## Computed minimum direct gap, surface energy and mean nearest-neighbour distance for selected films with (110) faces

The values in the table were not taken from experiment but calculated with PBEsol in GPAW: they gave the minimum direct gap, surface energy and mean nearest-neighbour distance of 17 films with (110) faces.

```
crystal       crystal structure    film  minimum direct gap (eV)  surface energy (J/m²)  mean nearest-neighbour distance (Å)
PbSnS2(110)              P4/mmm   5.9 Å                    1.288                    0.1                                2.592
Hg2TeSe(110)             Pmc2_1  11.6 Å                    0.379                    0.2                                2.662
GeSnTe2(110)             P4/mmm   6.1 Å                    0.472                    0.2                                2.779
HgTe(110)           zinc blende   9.2 Å                    0.650                    0.2                                2.764
SnSeS(110)               I4_1md  10.6 Å                    0.517                    0.3                                2.569
GaBi(110)           zinc blende   4.5 Å                    1.019                    0.4                                2.705
ZnSnSb2(110)              I-42d   4.5 Å                    0.826                    0.5                                2.650
ZnF2(110)                rutile  10.0 Å                    2.987                    0.5                                1.987
GaAs(110)           zinc blende   4.0 Å                    1.713                    0.6                                2.410
Li2S(110)          antifluorite   8.1 Å                    3.533                    0.6                                2.405
TiO2(110)                  C2/m   3.6 Å                    3.222                    0.6                                1.817
Ta2O5(110)                 Cmmm   3.7 Å                    2.863                    0.6                                1.887
GaP(110)            zinc blende   3.9 Å                    1.993                    0.7                                2.307
BaS(110)              rock salt  11.4 Å                    1.538                    0.7                                3.074
GaAlAs2(110)             Pmn2_1  10.8 Å                    1.002                    1.1                                2.485
SrO(110)              rock salt   5.4 Å                    1.081                    1.4                                2.483
ZrHfO4(110)              I4_1/a   5.4 Å                    2.854                    1.8                                2.054
```

Crystals with a larger mean nearest-neighbour distance mostly had a smaller minimum direct gap, though the tendency was not strict. This did not hold for BaS(110) and SnSeS(110). Although the mean nearest-neighbour distance was larger for BaS(110) (3.074 Å) than for SnSeS(110) (2.569 Å), the minimum direct gap of BaS(110) (1.538 eV) was larger than that of SnSeS(110) (0.517 eV). Of all entries, Li2S(110) had the largest minimum direct gap (3.533 eV) and Hg2TeSe(110) the smallest minimum direct gap (0.379 eV).